For 6 films with (11-20) faces that contain boron, the density of states near the Fermi level and work function were calculated with rev-vdW-DF2 using CP2K 2026.2, and the results are given below. These calculations started from structures that had already been relaxed with PBEsol.

| crystal | crystal structure | film | DOS within 0.2 eV of the Fermi level (states/eV per atom) | work function (eV) |
|---|---|---|---|---|
| Lu2Hf3B10(11-20) | – | 8 Å, Lu at the surface | 0.34 | 3.45 |
| Sc2Hf3B10(11-20) | – | 8 Å, Sc at the surface | 0.39 | 3.97 |
| HfB2(11-20) | – | 8 Å, Hf at the surface | 0.44 | 4.65 |
| Mg2Hf3B10(11-20) | – | 8 Å, Mg at the surface | 0.24 | 4.68 |
| AlB2(11-20) | P6/mmm | 6.0 Å | 0.23 | 5.04 |
| TaB2(11-20) | P6/mmm | 6.2 Å | 0.22 | 5.15 |

The calculated work function was largest for TaB2(11-20) (5.15 eV) and smallest for Lu2Hf3B10(11-20) (3.45 eV). A higher density of states near the Fermi level generally went together with a smaller work function. Against this tendency, the work function of HfB2(11-20) (4.65 eV) was larger than that of Lu2Hf3B10(11-20) (3.45 eV), even though its density of states near the Fermi level was higher (0.44 states/eV per atom against 0.34 states/eV per atom).